Computed electronic permittivity and static permittivity of crystals that contain phosphorus

The following 11 crystals that contain phosphorus were calculated with PBE in VASP 6.6.1, and the table reports their electronic permittivity and static permittivity. Of the quantities listed, the mean atomic mass is the one determined by the formula and not by the calculations.

| crystal | mean atomic mass (u) | electronic relative permittivity | static relative permittivity |
|---|---|---|---|
| Al2SbP (Cm) | 52 | 10.427 | 12.4 |
| Al6As5P (P31m) | 47 | 9.259 | 11.4 |
| Al2Ga2AsP3 (Cm) | 45 | 9.904 | 12.2 |
| Al5GaAs3P3 (Pmm2) | 44 | 9.298 | 11.5 |
| Al2Ga3P5 (I-4m2) | 42 | 9.580 | 11.9 |
| ScP (zinc blende) | 38 | 8.138 | 12.8 |
| Al2GaP3 (Cmc2_1) | 36 | 8.870 | 11.2 |
| Al6AsP5 (P31m) | 33 | 8.414 | 10.7 |
| MgSiP2 (I-42d) | 29 | 8.590 | 11.1 |
| AlBP2 (Cm) | 25 | 9.797 | 11.0 |
| Li3P (P6/mmm) | 13 | 5.157 | 8.0 |

There is a general tendency for the mean atomic mass to increase along with the static permittivity, with some departures from it. The trend does not hold for ScP and Al6As5P. Although the static permittivity of ScP is higher (12.8 compared with 11.4), its mean atomic mass of 38 u is lower than the 47 u of Al6As5P. The static permittivity is highest for ScP and lowest for Li3P, with values of 12.8 and 8.0 respectively.